### Table of substitution energy and change in volume per atom for indium-doped crystals

For 13 indium-doped crystals, the substitution energy and change in volume per atom were calculated with MACE-MPA-0+D3(BJ) using MACE 0.3.16, and the results are given below.

| crystal | crystal structure | defect | substitution energy (eV) | change in volume (%) |
|---|---|---|---|---|
| MgAl2SiO6 | P-3m1 | In-doped, cell of 40 atoms | 2.9 | 0.35 |
| Si3Ge3N8 | P-6 | In-doped, cell of 28 atoms | 2.6 | 3.13 |
| ZrSe2 | CdI2 type | In-doped, cell of 27 atoms | 3.6 | 1.92 |
| GaAlP2 | P-4m2 | In-doped, cell of 32 atoms | 1.0 | 1.69 |
| ZrHfO4 | Pban | In-doped, cell of 24 atoms | 7.7 | 2.18 |
| ZnN2O6 | Pa-3 | In-doped, cell of 36 atoms | -0.2 | 3.51 |
| GeSnN2 | Ima2 | In-doped, cell of 32 atoms | 0.2 | -0.30 |
| MgSe2O5 | Pbcn | In-doped, cell of 32 atoms | 0.1 | 2.51 |
| HfSnSe4 | P-3m1 | In-doped, cell of 24 atoms | 3.4 | -1.00 |
| NaCdSb | Pnma | In-doped, cell of 24 atoms | 0.2 | 1.00 |
| Al2O3 | R-3c | In-doped, cell of 40 atoms | 4.9 | 3.18 |
| Cu2ZnSnSe4 | I-4 | In-doped, cell of 32 atoms | -0.3 | 0.07 |
| ZnCdTe2 | P3m1 | In-doped, cell of 32 atoms | 0.4 | -0.30 |

Sorting the crystals by substitution energy reveals no clear pattern in the change in volume per atom. The change in volume per atom is largest for In-doped ZnN2O6 (3.51 %) and smallest for In-doped HfSnSe4 (-1.00 %). Each defect is neutral, and its energy assumes that atoms are exchanged with the pure elements.